**A table of point defects in crystals that contain nitrogen with their density of states near the Fermi level, distance to the site's neighbours and change in volume per atom**

In this exercise we examine 12 point defects in crystals that contain nitrogen. The table reports their density of states near the Fermi level, distance to the site's neighbours and change in volume per atom, each calculated with HSE06 as implemented in the unnamed plane-wave code.

```
crystal	crystal structure	defect	DOS within 0.4 eV of the Fermi level (states/eV per atom)	mean distance to neighbours (Å)	change in volume (%)
HfN	rock salt	Lu-doped, cell of 54 atoms	0.234	2.3037	0.45
NbN	WC type	Li-doped, cell of 36 atoms	0.126	2.2793	-0.78
Zr2InN	P6_3/mmc	12.5% P	0.335	2.4323	2.92
Hf5N4	R-3m	O-doped, cell of 36 atoms	0.350	2.3458	0.14
Ti2GaN	P6_3/mmc	Al-doped, cell of 32 atoms	0.311	2.8813	0.14
Sc3InN2	P6_3/mmc	25% P	0.258	2.5099	8.56
B7P2N5	R3m	14.3% Si	0.065	2.0200	7.08
Ti2N	I4_1/amd	25% V	0.348	1.9796	-3.77
Zr3InN2	P6_3/mmc	P-doped, cell of 36 atoms	0.371	2.4661	2.58
MoN	WC type	Bi-doped, cell of 36 atoms	0.407	2.4031	3.98
WN	WC type	Cl-doped, cell of 36 atoms	0.373	2.3671	3.12
Sc3InN	Pm-3m	O-doped, cell of 40 atoms	0.417	2.2507	-0.14
```

No clear tendency links the density of states near the Fermi level with the distance to the site's neighbours in this set of crystals. Among these crystals, O-doped Sc3InN has the highest density of states near the Fermi level and B7P2N5 with 14.3% Si the lowest.